# Selected films that contain tellurium and their calculated band gap, electron affinity and mean nearest-neighbour distance

For 9 films that contain tellurium, the band gap, electron affinity and mean nearest-neighbour distance given here were obtained from calculations with PBE, performed in GPAW.

| crystal | crystal structure | film | band gap (eV) | electron affinity (eV) | mean nearest-neighbour distance (Å) |
|---|---|---|---|---|---|
| KNaTe(001) | Pnma | 4.7 Å | 1.857 | 1.3 | 3.14 |
| CdTe(11-20) | wurtzite | 11.7 Å | 1.428 | 3.9 | 2.81 |
| SnPbTeSe(11-20) | R3m | 6.7 Å | 0.491 | 4.0 | 2.81 |
| Cd3Te2Se(010) | Imm2 | 13.8 Å | 1.065 | 4.3 | 2.72 |
| HfGeTe4(110) | Cmc2_1 | 3.8 Å | 1.261 | 3.8 | 2.70 |
| ZnCd2Te3(100) | I-4m2 | 4.6 Å | 1.952 | 3.4 | 2.69 |
| Mg3Te2Se(10-10) | – | 12 Å, Se at the surface | 2.366 | 3.5 | 2.66 |
| LiGaTe2(110) | I-42d | 9.1 Å | 1.829 | 3.8 | 2.63 |
| Al2TeC(11-20) | R3m | 9.2 Å | 0.490 | 4.0 | 2.11 |

The mean nearest-neighbour distance does not follow the electron affinity in any recognizable way across the crystals listed. The values of the mean nearest-neighbour distance span the interval between 2.11 Å, found for Al2TeC(11-20), and 3.14 Å, found for KNaTe(001).